# Crystals of space group Pm that contain silicon: calculated Poisson's ratio, Debye temperature and minimum optical phonon frequency

For 10 crystals of space group Pm that contain silicon I computed the Poisson's ratio, Debye temperature and minimum optical phonon frequency with MACE-MPA-0. The calculations were carried out in MACE 0.3.16, and the table summarizes the results.

```
crystal     Poisson's ratio  elastic Debye temperature (K)  min. optical phonon at Γ (cm⁻¹)
Co2NiPtSi4             0.30                         462.61                              100
HfCo3Si4               0.34                         403.46                               83
CoPtRu6Si8             0.27                         497.84                               75
CuSiH2O4               0.21                         608.09                              134
Ni4SiSn3               0.35                         270.81                               83
HfSi2GeO8              0.25                         750.10                              131
Ni3IrSi4               0.31                         439.05                              107
Si2GeSnO8              0.24                         790.42                              152
Ti2CoPdSi4             0.34                         408.22                              112
Pt7IrSi8               0.34                         327.72                               30
```

The Debye temperature ranges from 270.81 K for Ni4SiSn3 to 790.42 K for Si2GeSnO8. As a rule, though not without exception, a crystal with a higher Poisson's ratio has a lower Debye temperature here. This does not hold for HfSi2GeO8 and CuSiH2O4. Although HfSi2GeO8 has the higher Poisson's ratio (0.25 against 0.21), its Debye temperature (750.10 K) is higher than that of CuSiH2O4 (608.09 K). The 3 crystals that contain oxygen have a mean Debye temperature of 716.20 K, compared with 401.39 K for the remaining ones.